### Selected crystals of two elements and their calculated Young's modulus and minimum optical phonon frequency

The following table presents the Young's modulus and minimum optical phonon frequency of 14 crystals of two elements, as calculated with r2SCAN using GPAW 26.7.0. The mean atomic mass follows from the formula of each compound and is included for reference, not as a calculated result.

| crystal | Young's modulus (GPa) | min. optical phonon at Γ (cm⁻¹) | mean atomic mass (u) |
|---|---|---|---|
| SiGe (P3m1) | 150.3 | 61.51 | 50 |
| AlW (Cmmm) | 233.8 | 61.91 | 105 |
| SiGe7 (Amm2) | 102.6 | 64.39 | 67 |
| SrSi2 (P4_132) | 88.5 | 66.49 | 48 |
| Ge7C (P-43m) | 146.4 | 93.16 | 65 |
| ZrZn2 (cubic Laves) | 155.8 | 106.92 | 74 |
| ZrZn3 (Cu3Au type) | 127.5 | 110.73 | 72 |
| Ge3C (P-4m2) | 186.1 | 111.45 | 57 |
| LiCd (Fd-3m) | 48.5 | 114.74 | 60 |
| NbS (NiAs type) | 266.7 | 145.13 | 62 |
| Ga2Pt (antifluorite) | 67.2 | 163.36 | 112 |
| YAl2 (cubic Laves) | 158.6 | 165.13 | 48 |
| Mg2Pd (antifluorite) | 56.2 | 193.99 | 52 |
| VB2 (P6/mmm) | 580.5 | 464.81 | 24 |

Within this table, the Young's modulus and the mean atomic mass show no clear relation to each other. Of all the entries, VB2 shows the highest Young's modulus (580.5 GPa), while LiCd shows the lowest Young's modulus (48.5 GPa).